Worked example: minimum direct gap and ionisation energy of films that contain strontium

Here we look at 13 films that contain strontium. Their minimum direct gap and ionisation energy, given in the table, come from calculations with PBE carried out in GPAW.

| crystal | crystal structure | film | minimum direct gap (eV) | ionisation energy (eV) |
|---|---|---|---|---|
| Sr2MgB2O6(100) | C2/m | 12.0 Å | 3.3 | 4.4 |
| SrTe2(001) | Pa-3 | 7.9 Å | 1.6 | 5.1 |
| SrCaH4(100) | Pmn2_1 | 7.5 Å | 3.3 | 4.3 |
| SrAl2Si2(11-20) | P-3m1 | 8.4 Å | 0.8 | 3.7 |
| SrCa2BiP(110) | – | 9 Å, Bi at the surface | 0.7 | 3.6 |
| SrGaSiH(11-20) | P3m1 | 8.4 Å | 0.7 | 4.1 |
| Sr2NF(11-20) | R-3m | 3.8 Å | 0.4 | 2.2 |
| SrPbTe2(11-20) | R-3m | 4.7 Å | 2.3 | 4.9 |
| SrI2(100) | Pnma | 12.6 Å | 3.9 | 6.3 |
| SrS(110) | rock salt | 8.5 Å | 2.2 | 4.2 |
| BaSrH4(101) | P4/mmm | 7.1 Å | 2.1 | 4.2 |
| Sr2ZrTiO6(100) | I4/m | 5.7 Å | 3.6 | 5.4 |
| SrTe(110) | rock salt | 4.8 Å | 2.3 | 4.7 |

The ionisation energy is highest for SrI2(100), at 6.3 eV, and lowest for Sr2NF(11-20), at 2.2 eV. The ionisation energy and the minimum direct gap tend to rise together: where the ionisation energy is higher, the minimum direct gap is usually larger too. One exception is SrTe2(001) compared with SrCaH4(100). Its ionisation energy of 5.1 eV exceeds the 4.3 eV of SrCaH4(100), while its minimum direct gap of 1.6 eV is smaller than the 3.3 eV of SrCaH4(100). Once more the tendency fails for SrPbTe2(11-20) and Sr2MgB2O6(100). Of the two, SrPbTe2(11-20) shows the higher ionisation energy, 4.9 eV against 4.4 eV, but SrPbTe2(11-20)'s minimum direct gap of 2.3 eV is smaller than the value of 3.3 eV obtained for Sr2MgB2O6(100).